For 10 crystals that contain nickel, the density, formation energy and mean nearest-neighbour distance were calculated with PBE using VASP 6.6.1 and are given below. The column of mean atomic mass is taken from the formulae and does not depend on the calculations.

\begin{tabular}{lrrrrr}
\hline
crystal & structure & density (g/cm³) & mean atomic mass (u) & formation energy (eV/atom) & mean nearest-neighbour distance (Å) \\
\hline
CrNiC2O6 & R-3 & 4.0 & 23 & -1.28 & 1.465 \\
Ni3RuSi8 & Pm-3m & 5.0 & 42 & -0.37 & 2.369 \\
TiNi2Ge & Pmmn & 7.7 & 59 & -0.51 & 2.505 \\
Ni3PdGe4 & Pm & 8.2 & 72 & -0.33 & 2.396 \\
Fe3CoNi2 & Pmmm & 8.4 & 57 & -0.02 & 2.514 \\
FeNi & P4/nmm & 8.4 & 57 & -0.02 & 2.487 \\
Ni2Pd & P6\_3/mmc & 9.7 & 75 & 0.16 & 2.453 \\
MnFeNi5Pt & Immm & 10.4 & 75 & -0.15 & 2.519 \\
TiNiRuW & F-43m & 11.3 & 98 & -0.10 & 2.650 \\
MnFeNi2PdPt3 & Amm2 & 13.8 & 115 & -0.24 & 2.669 \\
\hline
\end{tabular}

As a rule, crystals whose density is higher also have a larger mean nearest-neighbour distance. The tendency is not followed by Ni2Pd and TiNi2Ge. Although the density of Ni2Pd is higher (9.7 g/cm³ against 7.7 g/cm³), its mean nearest-neighbour distance is smaller than that of TiNi2Ge (2.453 Å against 2.505 Å). Values of mean nearest-neighbour distance extend from 1.465 Å, calculated for CrNiC2O6, up to 2.669 Å, calculated for MnFeNi2PdPt3.